The following table contains the change in volume per atom and distance to the site's neighbours of 11 phosphorus-doped crystals. All values are calculated, using MACE-MPA-0 in MACE 0.3.16.

| crystal | crystal structure | defect | change in volume (%) | mean distance to neighbours (Å) |
|---|---|---|---|---|
| Ti6CN5 | C2/m | P-doped, cell of 24 atoms | 4.395 | 2.29 |
| Sr2HfTiO6 | I4/m | P-doped, cell of 40 atoms | 4.077 | 2.33 |
| Si3Ge2C | Cm | P-doped, cell of 36 atoms | 3.927 | 2.36 |
| Ca2Ta2O7 | Fd-3m | P-doped, cell of 44 atoms | 2.555 | 2.33 |
| Ti2CS | P6_3/mmc | P-doped, cell of 32 atoms | 2.264 | 2.35 |
| Al2S3 | P6_1 | P-doped, cell of 30 atoms | 0.616 | 2.33 |
| MgCd3S4 | P2_1/m | P-doped, cell of 32 atoms | 0.264 | 2.69 |
| Si7Ge3Sn2 | P3m1 | P-doped, cell of 36 atoms | -0.145 | 2.48 |
| Hg2TeS | R3m | P-doped, cell of 28 atoms | -0.812 | 2.50 |
| Si5Ge | P2/m | P-doped, cell of 24 atoms | -1.024 | 2.38 |
| Cd5HgTe3S3 | P3m1 | P-doped, cell of 36 atoms | -1.836 | 2.51 |

The change in volume per atom ranges from -1.836 % for P-doped Cd5HgTe3S3 to 4.395 % for P-doped Ti6CN5. On the whole, the change in volume per atom is smaller where the distance to the site's neighbours is larger, though the tendency is not strict. The tendency does not hold for P-doped Si3Ge2C and P-doped Al2S3. Although the distance to the site's neighbours of P-doped Si3Ge2C is larger (2.36 Å, compared with 2.33 Å), its change in volume per atom of 3.927 % is larger than the 0.616 % of P-doped Al2S3.